Listed: 8 point defects in crystals that contain sulfur, with their defect formation energy, maximum shift of a host atom, outward shift of the neighbours and gap between filled and empty levels from r2SCAN calculations in the unnamed code.

| crystal | crystal structure | defect | defect formation energy (eV) | max. shift of a host atom (Å) | mean outward shift of neighbours (Å) | gap between filled and empty levels (eV) |
|---|---|---|---|---|---|---|
| ZrAg3Bi3S8 | R-3m | Ag-on-Bi antisite, cell of 30 atoms | 1.5 | 0.590 | −0.1 | 0.1 |
| WSeS | – | S-on-W antisite, sheet, cell of 36 atoms | 5.6 | 0.187 | 0.1 | 0.5 |
| Li3PS4 | I-42m | Li vacancy (site 2 of 2), cell of 31 atoms | 3.9 | 0.153 | −0.1 | 0.0 |
| Sn3Te2S | P-3m1 | Te-on-S antisite, cell of 24 atoms | 0.4 | 0.139 | 0.1 | 0.0 |
| Mg2TeS | P3m1 | Mg vacancy (next to 1 S and 3 Te), cell of 35 atoms | 4.1 | 0.323 | −0.2 | 0.0 |
| HfSn3SeS7 | R3m | S vacancy (site 2 of 3), cell of 23 atoms | 1.6 | 0.502 | 0.1 | 0.6 |
| SnPS3 | Pc | S-on-P antisite (site 2 of 2), cell of 40 atoms | 2.9 | 0.481 | 0.2 | 0.6 |
| Zn2SeS | R3m | S vacancy, cell of 27 atoms | 4.1 | 0.695 | −0.2 | 2.1 |

Gap between filled and empty levels and maximum shift of a host atom mostly rise together: a larger gap between filled and empty levels usually means a larger maximum shift of a host atom. This does not hold for the S-on-P antisite in SnPS3 and the Ag-on-Bi antisite in ZrAg3Bi3S8. The gap between filled and empty levels of the S-on-P antisite in SnPS3, 0.6 eV, exceeds the 0.1 eV of the Ag-on-Bi antisite in ZrAg3Bi3S8, but the maximum shift of a host atom of the S-on-P antisite in SnPS3 is smaller: 0.481 Å against 0.590 Å. Mean gap between filled and empty levels: 1.1 eV for the 3 crystals that contain selenium, 0.1 eV for the rest.